Films with (11-20) faces: ionisation energy and surface energy

The table we put together listed the ionisation energy and surface energy of 9 films with (11-20) faces, all calculated with PBE in VASP.

| crystal | crystal structure | film | ionisation energy (eV) | surface energy (J/m²) |
|---|---|---|---|---|
| ScAlO3(11-20) | R-3 | 7.6 Å | 6.326 | 1.401 |
| Zn4CdSe5(11-20) | R3m | 4.1 Å | 5.827 | 0.212 |
| GaSb(11-20) | wurtzite | 4.4 Å | 5.084 | 0.337 |
| SiSnC2(11-20) | P3m1 | 6.7 Å | 5.064 | 1.583 |
| In3SbP2(11-20) | P3m1 | 6.6 Å | 5.006 | 0.450 |
| NaBiSeS(11-20) | R3m | 8.3 Å | 4.873 | 0.332 |
| AlGaIn2Sb4(11-20) | R3m | 11.4 Å | 4.604 | 0.384 |
| ScAlN2(11-20) | P3m1 | 8.4 Å | 4.255 | 1.374 |
| VTlC2(11-20) | R3m | 3.5 Å | 4.062 | 1.161 |

The ionisation energies and surface energies in the table did not line up in any clear way. SiSnC2(11-20) stood out with the highest surface energy of the set, 1.583 J/m², and Zn4CdSe5(11-20) with the lowest surface energy, 0.212 J/m². Averaged over the 3 crystals that contain antimony, the surface energy came to 0.390 J/m², and over the rest to 1.010 J/m².